## Distance to the site's neighbours and maximum gap near the Fermi level computed for a set of mercury-doped crystals

Using r2SCAN in the unnamed plane-wave code, we computed the distance to the site's neighbours and maximum gap near the Fermi level of 17 mercury-doped crystals. The table summarizes these results.

| crystal | crystal structure | defect | mean distance to neighbours (Å) | max. gap near the Fermi level (eV) |
|---|---|---|---|---|
| CdTe | wurtzite | Hg-doped, cell of 36 atoms | 2.85 | 1.1 |
| Al2Os | I4/mmm | Hg-doped, −1.6% biaxial strain in the (001) plane, cell of 48 atoms | 2.85 | 0.3 |
| ZnTe | P6_422 | Hg-doped, cell of 24 atoms | 2.84 | 0.7 |
| MgCu2GeTe4 | I-42m | Hg-doped, cell of 40 atoms | 2.83 | 0.3 |
| Ga2Se3 | Cc | Hg-doped, cell of 50 atoms | 2.66 | 1.4 |
| CdSiAs2 | I-42d | Hg-doped, cell of 40 atoms | 2.65 | 1.0 |
| GaAs | wurtzite | Hg-doped, cell of 36 atoms | 2.59 | 0.7 |
| CdP2 | Pna2_1 | Hg-doped, cell of 24 atoms | 2.59 | 1.6 |
| CdS | wurtzite | Hg-doped, cell of 36 atoms | 2.57 | 1.5 |
| InP | wurtzite | Hg-doped, cell of 48 atoms | 2.55 | 1.0 |
| GaInAsP | Cm | Hg-doped, cell of 36 atoms | 2.54 | 0.7 |
| SrAlGaS4 | P4/nbm | Hg-doped, cell of 28 atoms | 2.50 | 2.6 |
| GaInO3 | P6_3/mmc | Hg-doped, cell of 40 atoms | 2.28 | 1.3 |
| ZnF2 | rutile | Hg-doped, cell of 48 atoms | 2.26 | 3.7 |
| AlGa3O6 | R3 | Hg-doped, cell of 40 atoms | 2.23 | 2.8 |
| AlAgO2 | R-3m | Hg-doped, cell of 28 atoms | 2.23 | 1.4 |
| Li2ZrTeO6 | R3 | Hg-doped, cell of 40 atoms | 2.16 | 3.3 |

The mean distance to the site's neighbours is 2.23 Å over the 4 crystals that contain oxygen. It is 2.64 Å over the remaining crystals. Crystals with a larger maximum gap near the Fermi level tend to have a smaller distance to the site's neighbours. The trend is not strict. The trend does not hold for Hg-doped Ga2Se3 and Hg-doped GaInAsP. Hg-doped Ga2Se3 has a maximum gap near the Fermi level of 1.4 eV, which is larger than the 0.7 eV of Hg-doped GaInAsP. Its distance to the site's neighbours of 2.66 Å is still larger than the 2.54 Å of Hg-doped GaInAsP.